**Calculated density of states near the Fermi level and defect formation energy of point defects in crystals that contain tungsten**

The table collects PBEsol results from CP2K for the density of states near the Fermi level and defect formation energy of 7 point defects in crystals that contain tungsten.

```
crystal  crystal structure                                                                 defect  DOS within 0.4 eV of the Fermi level (states/eV per atom)  defect formation energy (eV)
Al10WMo               P312                             Al vacancy (site 5 of 5), cell of 35 atoms                                                      0.281                           1.8
WMoSi4                Cmmm              Si vacancy (next to 3 Mo, 5 Si and 2 W), cell of 35 atoms                                                      0.299                           3.1
NbW2Si6               C222                                     Si-on-W antisite, cell of 36 atoms                                                      0.308                           4.0
WSiC2               P6_3mc                                     W-on-Si antisite, cell of 32 atoms                                                      0.397                           1.3
W2As3                 C2/m                              W vacancy (8-fold site), cell of 29 atoms                                                      0.416                           1.4
WMoN2                P-6m2                                     W-on-Mo antisite, cell of 32 atoms                                                      0.515                           0.4
MgW                   Cmmm  Mg vacancy, −1.5% biaxial strain in the (001) plane, cell of 35 atoms                                                      0.599                           0.5
```

- The Si-on-W antisite in NbW2Si6 has the highest defect formation energy in the table (4.0 eV), and the W-on-Mo antisite in WMoN2 has the lowest defect formation energy (0.4 eV).
- Crystals with a higher defect formation energy tend to have a lower density of states near the Fermi level, although the trend is not strict.
- Compared with the Al vacancy in Al10WMo, the Si-on-W antisite in NbW2Si6 has a higher defect formation energy (4.0 eV against 1.8 eV) but a higher density of states near the Fermi level (0.308 states/eV per atom against 0.281 states/eV per atom), contrary to the trend.

Each defect is neutral, and its energy refers to exchange of atoms with the pure elements.